We calculated the distance to the site's neighbours and change in volume per atom of 16 point defects in crystals that contain sulfur. The calculations used MACE-MPA-0+D3(BJ) and were run in MACE 0.3.16.

| crystal | crystal structure | defect | mean distance to neighbours (Å) | change in volume (%) |
|---|---|---|---|---|
| PtSnS4 | P3m1 | Se-doped, cell of 24 atoms | 2.5034 | 1.024 |
| Bi2Sb2Te5S | Pm | As-doped, cell of 40 atoms | 2.8106 | -0.165 |
| WMoTeS3 | P3m1 | 16.7% As | 2.5761 | -0.867 |
| W2Mo2Se3S5 | P3m1 | 16.7% Sb | 2.8183 | 0.674 |
| GaSBr | Pmmn | Se-doped, cell of 24 atoms | 2.4254 | -0.765 |
| WMoSeS3 | P3m1 | Fe-doped, cell of 24 atoms | 2.2909 | -0.144 |
| W2Te2SeS | P3m1 | 25% Sb | 2.7930 | -0.140 |
| PtS2 | CdI2 type | Sb-doped, cell of 27 atoms | 2.6299 | 2.685 |
| SbSI | Pnma | 25% Te | 2.9656 | -1.760 |
| ZrHfSe3S3 | Pm | O-doped, cell of 32 atoms | 2.5443 | 0.809 |
| ZnS | P6_3mc | 6.25% Cl, +2.4% biaxial strain in the (0001) plane | 2.5834 | -0.008 |
| W2SeS3 | C2/m | Fe-doped, cell of 24 atoms | 2.3586 | 0.103 |
| GaInSeS | P3m1 | 12.5% Sb | 2.6455 | 1.335 |
| GaInS2 | P-6m2 | Cd-doped, cell of 32 atoms | 2.5864 | -0.834 |
| Mo4Se7S | P3m1 | 8.33% Nb | 2.5697 | 0.315 |
| Mo2TeS3 | P3m1 | Re-doped, cell of 24 atoms | 2.3956 | 1.207 |

The change in volume per atom does not follow the distance to the site's neighbours in any clear way here.